The following elastic constant C44, entropy at 298 K, Young's modulus and elastic constant C33 values were obtained from VASP 6.6.1 calculations with PBEsol. The set comprised 20 crystals of space group I4/mcm.

| crystal | C44 (GPa) | entropy at 298 K (J/(K·mol of atoms)) | Young's modulus (GPa) | C33 (GPa) |
|---|---|---|---|---|
| Mn2B | 234.7 | 17.1 | 485.30 | 541.61 |
| Cr2B | 221.9 | 16.9 | 495.25 | 527.98 |
| Ni2B | 97.6 | 20.8 | 297.56 | 403.58 |
| Ta2Co | 79.8 | 35.1 | 226.38 | 398.32 |
| Ta2Si | 135.6 | 29.8 | 297.57 | 354.00 |
| AlPt3 | 115.2 | 36.3 | 237.02 | 333.70 |
| BaZrO3 | 53.7 | 25.3 | 201.42 | 324.01 |
| GaPt3 | 94.8 | 40.0 | 199.77 | 320.57 |
| Hf2Si | 127.5 | 31.8 | 256.96 | 287.09 |
| Hf2Ge | 119.0 | 35.7 | 244.79 | 279.82 |
| Ta2Be | 144.0 | 28.7 | 288.01 | 273.63 |
| Zr2Fe | 24.7 | 35.7 | 88.55 | 206.64 |
| Al2Cu | 28.7 | 28.1 | 114.95 | 194.70 |
| KInSe2 | 10.1 | 42.5 | 34.34 | 75.70 |
| InTlTe2 | 17.0 | 53.9 | 39.37 | 62.28 |
| KInTe2 | 10.1 | 47.6 | 29.25 | 53.47 |
| RbInTe2 | 9.2 | 49.8 | 26.69 | 49.08 |
| KHF2 | 11.1 | 25.6 | 38.29 | 48.72 |
| KAuF4 | 11.9 | 32.1 | 26.47 | 42.96 |
| KBrF4 | 10.7 | 32.2 | 23.31 | 37.00 |

As a rule, where the elastic constant C33 was higher, the Young's modulus was higher too. Ta2Co and Ta2Be went against this trend. Ta2Co had the higher elastic constant C33 of the two (398.32 GPa against 273.63 GPa), yet its Young's modulus was lower: 226.38 GPa against 288.01 GPa. The elastic constant C33 was highest for Mn2B (541.61 GPa) and lowest for KBrF4 (37.00 GPa).